Calculated band gap and mean nearest-neighbour distance of sheets that contain tin

This table gives band gap and mean nearest-neighbour distance for 7 sheets that contain tin. They were computed in SIESTA at the PBEsol+D3(BJ) level.

\begin{tabular}{lrrr}
\hline
crystal & form & band gap (eV) & mean nearest-neighbour distance (Å) \\
\hline
SnSe2 & 4 layers & 0.308 & 2.73 \\
SnS2 & 3 layers & 0.943 & 2.59 \\
SiGeSn2S8 & single layer & 0.675 & 2.40 \\
SiGeSn2Se2S6 & single layer & 0.499 & 2.43 \\
SiGeSn2Se6S2 & single layer & 0.356 & 2.50 \\
SnSeS & 2 layers & 0.759 & 2.63 \\
SiGeSn2Se4S4 & single layer & 0.396 & 2.46 \\
\hline
\end{tabular}

Sorting the crystals by mean nearest-neighbour distance reveals no clear pattern in the band gap. Of all entries, SnS2 has the largest band gap (0.943 eV) and SnSe2 the smallest (0.308 eV).